Calculations with PBEsol in VASP 6.6.1 give the electron affinity, band gap and surface energy of 6 films with (11-20) faces, collected in the table below.

| crystal | crystal structure | film | electron affinity (eV) | band gap (eV) | surface energy (J/m²) |
|---|---|---|---|---|---|
| CdHgTeS(11-20) | P3m1 | 6.5 Å | 4.0 | 1.5 | 0.201 |
| GaCuTeS(11-20) | R3m | 7.9 Å | 4.1 | 0.7 | 0.313 |
| Zn5Te3Se2(11-20) | R3m | 6.3 Å | 3.8 | 1.6 | 0.347 |
| NaInS2(11-20) | R-3m | 7.6 Å | 3.4 | 2.3 | 0.479 |
| InAlN2(11-20) | P3m1 | 8.3 Å | 4.3 | 1.0 | 1.509 |
| AlB3N4(11-20) | P3m1 | 4.0 Å | 3.6 | 1.7 | 1.712 |

InAlN2(11-20) tops the list for electron affinity with 4.3 eV, while NaInS2(11-20) comes last with 3.4 eV. By and large, the larger the band gap, the smaller the electron affinity. Not every pair fits. With a band gap of 1.0 eV, InAlN2(11-20) is ahead of GaCuTeS(11-20) at 0.7 eV, but its electron affinity of 4.3 eV is larger than the 4.1 eV of GaCuTeS(11-20).